This table holds calculated formation energy, shear modulus and Debye temperature for 17 crystals that contain silicon. The method is PET-OMAD-S, the program UPET.

```
crystal             formation energy (eV/atom)  shear modulus (GPa)  elastic Debye temperature (K)
TiSi5N8 (F-43m)                          -1.14               153.35                         986.20
Si2BP (I-42d)                            -0.19                83.99                         743.21
W3Mo2Si10 (C2/m)                         -0.51               164.18                         608.31
HfTi3Si8 (Amm2)                          -0.66                96.02                         578.24
Zr2SiGe3N8 (Cm)                          -0.63                85.30                         573.04
ZnSiP2 (I-42d)                           -0.32                52.83                         487.57
ZnRu2Si (P4/mmm)                         -0.39                95.43                         448.14
Sr3CaSi8 (C222)                          -0.42                38.64                         399.82
Si5Ge4Sn3C4 (P3m1)                        0.46                47.13                         394.42
Si4Ge5Sn (Imm2)                           0.04                38.18                         346.14
Si5GeSn2 (Cmm2)                           0.10                33.97                         338.80
Si2Ge3Sn (I-4m2)                          0.05                31.58                         301.97
Cd2SiGeAs3P (P1)                         -0.09                30.73                         284.11
Pt2SiGe (P2_1/c)                         -0.62                58.41                         282.93
Ta2SiGe (Pmm2)                           -0.27                49.55                         270.86
GaAgSiSe4 (I-4)                          -0.42                17.51                         213.04
La3SiI5 (P-1)                            -1.30                 5.19                          99.00
```

The highest shear modulus in the table belongs to W3Mo2Si10, 164.18 GPa, the lowest to La3SiI5, 5.19 GPa. Debye temperature and shear modulus tend to rise together, with a higher Debye temperature mostly paired with a higher shear modulus. Compare Sr3CaSi8 with Pt2SiGe: Debye temperature 399.82 K against 282.93 K, shear modulus 38.64 GPa against 58.41 GPa. The Debye temperature of Sr3CaSi8 is higher, and still its shear modulus is lower. One more counterexample is given by Si5GeSn2 and Ta2SiGe. The Debye temperature of Si5GeSn2, 338.80 K, is higher than the 270.86 K of Ta2SiGe, yet the shear modulus of Si5GeSn2, 33.97 GPa, is lower than the 49.55 GPa of Ta2SiGe.